Mean nearest-neighbour distance and energy above the bulk of sheets that contain tellurium

The table below lists the mean nearest-neighbour distance and energy above the bulk of 13 sheets that contain tellurium, all calculated with SevenNet-0+D3(BJ) in SevenNet.

\begin{tabular}{lrrr}
\hline
crystal & form & mean nearest-neighbour distance (Å) & energy above the bulk (J/m²) \\
\hline
Bi2Te3 & 3 layers & 3.096 & 0.416 \\
Bi3SbTe6 & single layer & 3.054 & 0.427 \\
YBiTe3 & 2 layers & 3.046 & 0.401 \\
BiTeCl & 2 layers & 2.989 & 0.258 \\
Bi3SbTe4Se2 & 2 layers & 2.980 & 0.473 \\
BiSbTe2Se & 3 layers & 2.978 & 0.470 \\
BiSbTeSe2 & single layer & 2.870 & 0.462 \\
BiSb3Te3S3 & 2 layers & 2.823 & 0.434 \\
Ga2BiSbTe6 & single layer & 2.736 & 0.342 \\
WMoTe4 & single layer & 2.724 & 0.592 \\
MoTeSe & 3 layers & 2.604 & 0.580 \\
MoTeS & 5 layers & 2.509 & 0.659 \\
Mo2TeSeS2 & single layer & 2.477 & 0.545 \\
\hline
\end{tabular}

No crystal in the table exceeds MoTeS in energy above the bulk, which reaches 0.659 J/m² there, and none falls below BiTeCl, at 0.258 J/m². As a rule, though not a strict one, the crystals with a higher energy above the bulk are those with a smaller mean nearest-neighbour distance. Bi3SbTe4Se2 does not fit this tendency: its energy above the bulk is higher than that of Ga2BiSbTe6 (0.473 J/m² against 0.342 J/m²), yet its mean nearest-neighbour distance is larger (2.980 Å against 2.736 Å). A second exception concerns Bi2Te3 and BiTeCl. Bi2Te3 has the higher energy above the bulk, 0.416 J/m² against 0.258 J/m², yet its mean nearest-neighbour distance is larger than that of BiTeCl, 3.096 Å against 2.989 Å.